## Minimum optical phonon frequency, longitudinal speed of sound, Debye temperature and mean nearest-neighbour distance of crystals of space group Amm2

This table gives calculated values of the minimum optical phonon frequency, longitudinal speed of sound, Debye temperature and mean nearest-neighbour distance for 7 crystals of space group Amm2, obtained with PET-OMat-S+D3(BJ) in UPET.

```
crystal	min. optical phonon at Γ (cm⁻¹)	longitudinal speed of sound (km/s)	elastic Debye temperature (K)	mean nearest-neighbour distance (Å)
Al4P3N	80	7.97	564	2.1398
Al4AsP3	77	7.23	486	2.3714
GaBAsN	156	5.38	331	1.6806
InBAsN	124	4.51	253	1.7304
Si3Ge4Pb	18	4.47	295	2.4378
AlIn3Sb2P2	34	4.22	248	2.5622
AlGaIn2Sb3As	30	3.93	227	2.6245
```

There is a general tendency for the minimum optical phonon frequency to be lower where the mean nearest-neighbour distance is larger. The tendency does not hold for AlIn3Sb2P2 and Si3Ge4Pb. The mean nearest-neighbour distance of AlIn3Sb2P2, 2.5622 Å, is larger than that of Si3Ge4Pb, 2.4378 Å, but its minimum optical phonon frequency, 34 cm⁻¹, is higher than the 18 cm⁻¹ of Si3Ge4Pb. Among the 3 crystals that contain nitrogen, the minimum optical phonon frequency averages 120 cm⁻¹, and among the others it averages 40 cm⁻¹. GaBAsN has the highest minimum optical phonon frequency in the table (156 cm⁻¹). The lowest minimum optical phonon frequency is found for Si3Ge4Pb (18 cm⁻¹).